For 14 crystals of space group Cmmm, the density of states near the Fermi level and mean nearest-neighbour distance below were calculated with RPBE using SIESTA 5.4.2. The mean atomic mass is not calculated but follows from the formula.

| crystal | mean atomic mass (u) | DOS within 0.2 eV of the Fermi level (states/eV per atom) | mean nearest-neighbour distance (Å) |
|---|---|---|---|
| ZrTa | 136.1 | 1.75 | 2.9679 |
| Co3Ru | 69.5 | 1.41 | 2.5572 |
| Co3Rh | 69.9 | 1.29 | 2.5813 |
| Al2Mo | 50.0 | 0.75 | 2.6355 |
| TiNbO4 | 34.1 | 0.61 | 2.0177 |
| HfNbCo4Si4 | 61.9 | 0.52 | 2.3707 |
| HfTaCo4Si4 | 70.8 | 0.51 | 2.3676 |
| PtOsO4 | 74.9 | 0.49 | 1.9717 |
| TiAl2 | 33.9 | 0.45 | 2.7449 |
| VCrO4 | 27.8 | 0.37 | 1.9257 |
| SrCu2O3 | 43.8 | 0.34 | 2.0666 |
| VMnO4 | 28.3 | 0.33 | 1.9240 |
| NbCrO4 | 34.8 | 0.14 | 2.0049 |
| TaCrO4 | 49.5 | 0.06 | 2.0016 |

Of these crystals, ZrTa has the largest mean nearest-neighbour distance, at 2.9679 Å, and VMnO4 the smallest mean nearest-neighbour distance, at 1.9240 Å. The density of states near the Fermi level mostly follows the mean nearest-neighbour distance, being higher in crystals whose mean nearest-neighbour distance is larger. TiAl2 and TiNbO4 run against the tendency. TiAl2 has the larger mean nearest-neighbour distance, 2.7449 Å against 2.0177 Å, yet the lower density of states near the Fermi level, 0.45 states/eV per atom against 0.61 states/eV per atom. The mean nearest-neighbour distance does not follow the group in one direction (VCrO4 1.9257 Å, NbCrO4 2.0049 Å, TaCrO4 2.0016 Å).